Point defects in crystals that contain oxygen, maximum gap near the Fermi level, substitution energy and maximum atomic spin moment

We calculated maximum gap near the Fermi level, substitution energy and maximum atomic spin moment for 10 point defects in crystals that contain oxygen with r2SCAN, running VASP. The values follow.

| crystal | crystal structure | defect | max. gap near the Fermi level (eV) | substitution energy (eV) | max. spin moment of an atom (μB) |
|---|---|---|---|---|---|
| Na2BiSbO4 | C2 | N-doped, cell of 32 atoms | 0.724 | 4.56 | 0.3 |
| ZnAlNO | Pmc2_1 | As-doped, cell of 32 atoms | 0.841 | 7.56 | 0.3 |
| WSnO4 | P2_13 | Al-doped, cell of 24 atoms | 1.888 | -0.85 | 0.2 |
| HfO2 | P2_1/c | Na-doped, cell of 24 atoms | 3.761 | 12.42 | 0.7 |
| LiNbO3 | R3c | Pt-doped, cell of 70 atoms | 0.966 | 7.29 | 0.8 |
| CaSeO4 | I4_1/a | H-doped, cell of 24 atoms | 1.639 | 3.42 | 0.2 |
| Ba2SrTi3O9 | Amm2 | Fe-doped, cell of 30 atoms | 0.581 | 6.47 | 3.3 |
| YScSi2O7 | C2 | Sb-doped, cell of 33 atoms | 2.069 | 6.71 | 0.2 |
| MgTiO3 | R3c | Ta-doped, cell of 40 atoms | 3.822 | 1.64 | 0.2 |
| YGaO3 | Pnma | Zn-doped, cell of 40 atoms | 4.288 | 3.08 | 0.2 |

The substitution energy is highest for Na-doped HfO2 and lowest for Al-doped WSnO4. As a rule, though not in every case, the crystals with a higher substitution energy also have a larger maximum atomic spin moment. As-doped ZnAlNO and Fe-doped Ba2SrTi3O9 go against this tendency. The substitution energy of As-doped ZnAlNO is 7.56 eV and that of Fe-doped Ba2SrTi3O9 is 6.47 eV, but the maximum atomic spin moment of As-doped ZnAlNO, 0.3 μB, is smaller than that of Fe-doped Ba2SrTi3O9, 3.3 μB.

Neutral defects only. Their energies are for atoms exchanged with the pure elements.